## Calculated basal-plane phonon-limited electron mobility at 300 K and elastic constant C13 of crystals that contain sodium

This table holds calculated basal-plane phonon-limited electron mobility at 300 K and elastic constant C13 for 6 crystals that contain sodium. The method was PBEsol, and the program was Quantum ESPRESSO 7.5. Mobilities combine HSE06 bands (VASP) with GGA electron–phonon couplings (Quantum ESPRESSO).

\begin{tabular}{lrr}
\hline
crystal & basal-plane phonon-limited electron mobility at 300 K (cm²/(V s)) & C13 (GPa) \\
\hline
NaSbSe2 & 243 & 24.38 \\
NaSbN2 & 758 & 28.47 \\
NaYSe2 & 41 & 22.75 \\
NaInO2 & 207 & 45.08 \\
NaBiS2 & 99 & 26.03 \\
NaInSe2 & 88 & 22.39 \\
\hline
\end{tabular}

A higher basal-plane phonon-limited electron mobility at 300 K usually goes with a higher elastic constant C13 in this table. Compare NaSbSe2 and NaInO2. NaSbSe2 has the higher basal-plane phonon-limited electron mobility at 300 K, 243 cm²/(V s) against 207 cm²/(V s). Its elastic constant C13, 24.38 GPa, is still lower than the 45.08 GPa of NaInO2. Group 1: the 3 crystals that contain selenium, mean basal-plane phonon-limited electron mobility at 300 K 124 cm²/(V s). Group 2: all others, mean basal-plane phonon-limited electron mobility at 300 K 355 cm²/(V s).